### The mean nearest-neighbour distance, bulk modulus, Young's modulus and Poisson's ratio of crystals that contain tin as calculated

Below are 17 crystals that contain tin with their mean nearest-neighbour distance, bulk modulus, Young's modulus and Poisson's ratio. All values are calculated, with SevenNet-0 in SevenNet 0.13.0.

```json
[
  {"crystal": "SnSiO4", "structure": "P-3m1", "mean nearest-neighbour distance (Å)": 1.74, "bulk modulus (GPa)": 99, "Young's modulus (GPa)": 71, "Poisson's ratio": 0.3796},
  {"crystal": "SiGe2SnO8", "structure": "Cmmm", "mean nearest-neighbour distance (Å)": 1.88, "bulk modulus (GPa)": 202, "Young's modulus (GPa)": 290, "Poisson's ratio": 0.2615},
  {"crystal": "SiGeSn2O8", "structure": "Cmm2", "mean nearest-neighbour distance (Å)": 1.89, "bulk modulus (GPa)": 193, "Young's modulus (GPa)": 267, "Poisson's ratio": 0.2689},
  {"crystal": "SiGeSn2N4", "structure": "Pma2", "mean nearest-neighbour distance (Å)": 1.92, "bulk modulus (GPa)": 89, "Young's modulus (GPa)": 115, "Poisson's ratio": 0.2859},
  {"crystal": "Hf6SiSnO16", "structure": "C2/m", "mean nearest-neighbour distance (Å)": 2.01, "bulk modulus (GPa)": 205, "Young's modulus (GPa)": 242, "Poisson's ratio": 0.3031},
  {"crystal": "Mg2HfSnO6", "structure": "R3", "mean nearest-neighbour distance (Å)": 2.05, "bulk modulus (GPa)": 156, "Young's modulus (GPa)": 203, "Poisson's ratio": 0.2834},
  {"crystal": "ZrHfSn2O8", "structure": "P2_1", "mean nearest-neighbour distance (Å)": 2.09, "bulk modulus (GPa)": 179, "Young's modulus (GPa)": 214, "Poisson's ratio": 0.3005},
  {"crystal": "BaSrHfSnO6", "structure": "P2/m", "mean nearest-neighbour distance (Å)": 2.23, "bulk modulus (GPa)": 149, "Young's modulus (GPa)": 214, "Poisson's ratio": 0.2609},
  {"crystal": "Ba2TaSnO6", "structure": "Fm-3m", "mean nearest-neighbour distance (Å)": 2.24, "bulk modulus (GPa)": 108, "Young's modulus (GPa)": 141, "Poisson's ratio": 0.2816},
  {"crystal": "Si7Ge4Sn", "structure": "Cm", "mean nearest-neighbour distance (Å)": 2.41, "bulk modulus (GPa)": 69, "Young's modulus (GPa)": 82, "Poisson's ratio": 0.3026},
  {"crystal": "Si5Ge3Sn2", "structure": "Cm", "mean nearest-neighbour distance (Å)": 2.45, "bulk modulus (GPa)": 58, "Young's modulus (GPa)": 56, "Poisson's ratio": 0.3378},
  {"crystal": "V10Si3Sn3", "structure": "P-62m", "mean nearest-neighbour distance (Å)": 2.47, "bulk modulus (GPa)": 145, "Young's modulus (GPa)": 130, "Poisson's ratio": 0.3502},
  {"crystal": "Ge11Sn", "structure": "Cm", "mean nearest-neighbour distance (Å)": 2.51, "bulk modulus (GPa)": 42, "Young's modulus (GPa)": 28, "Poisson's ratio": 0.3891},
  {"crystal": "MnCo2Sn3", "structure": "Imma", "mean nearest-neighbour distance (Å)": 2.63, "bulk modulus (GPa)": 115, "Young's modulus (GPa)": 98, "Poisson's ratio": 0.3577},
  {"crystal": "CaMg2Sn2S5", "structure": "I4/mmm", "mean nearest-neighbour distance (Å)": 2.64, "bulk modulus (GPa)": 56, "Young's modulus (GPa)": 49, "Poisson's ratio": 0.3553},
  {"crystal": "Sn2TeSe", "structure": "R-3m", "mean nearest-neighbour distance (Å)": 3.08, "bulk modulus (GPa)": 37, "Young's modulus (GPa)": 47, "Poisson's ratio": 0.2904},
  {"crystal": "SnPb6Te7", "structure": "R-3", "mean nearest-neighbour distance (Å)": 3.25, "bulk modulus (GPa)": 38, "Young's modulus (GPa)": 54, "Poisson's ratio": 0.2642}
]
```

- No crystal here has a mean nearest-neighbour distance above that of SnPb6Te7 (3.25 Å) or below that of SnSiO4 (1.74 Å).
- Where the mean nearest-neighbour distance is larger, the bulk modulus tends to be lower.
- I note ZrHfSn2O8 and SnSiO4 as one departure from the rule. The mean nearest-neighbour distance of ZrHfSn2O8 (2.09 Å) is larger than that of SnSiO4 (1.74 Å), and still its bulk modulus, 179 GPa, is higher than 99 GPa.
- The bulk modulus of V10Si3Sn3 is 145 GPa and that of Ge11Sn is 42 GPa, although the mean nearest-neighbour distance of the two hardly differs (2.47 Å and 2.51 Å).